**Crystals of three elements: elastic constant C44 and bulk modulus**

The following table gives elastic constant C44 and bulk modulus for 12 crystals of three elements. The values were obtained from SevenNet-0 calculations performed with SevenNet 0.13.0.

```
crystal                     C44 (GPa)  bulk modulus (GPa)
Ta2NbN3 (P3)                      104                 292
MnAl2Ru (P4/mmm)                  103                 105
Fe3PdN (Pm-3m)                     61                 229
Mg3SO2 (P-3m1)                     55                  95
YBiO3 (P-3m1)                      45                 127
V4FeS8 (F-43m)                     34                  74
Al6CuPt2 (I4/mmm)                  32                 111
SnPb6Se7 (R-3)                     31                  42
In2PTe (R-3m)                      24                  46
CsGaCl3 (cubic perovskite)         14                  27
VAlBi (P3_112)                      9                  65
KInPd (half-Heusler)                6                  31
```

Among the crystals listed, Ta2NbN3 has the highest bulk modulus (292 GPa) and CsGaCl3 the lowest (27 GPa). In general, the elastic constant C44 is higher where the bulk modulus is higher, although the trend is not strict. The tendency does not hold for YBiO3 and MnAl2Ru. Although YBiO3 has a higher bulk modulus (127 GPa, against 105 GPa for MnAl2Ru), its elastic constant C44 of 45 GPa is lower than the 103 GPa of MnAl2Ru.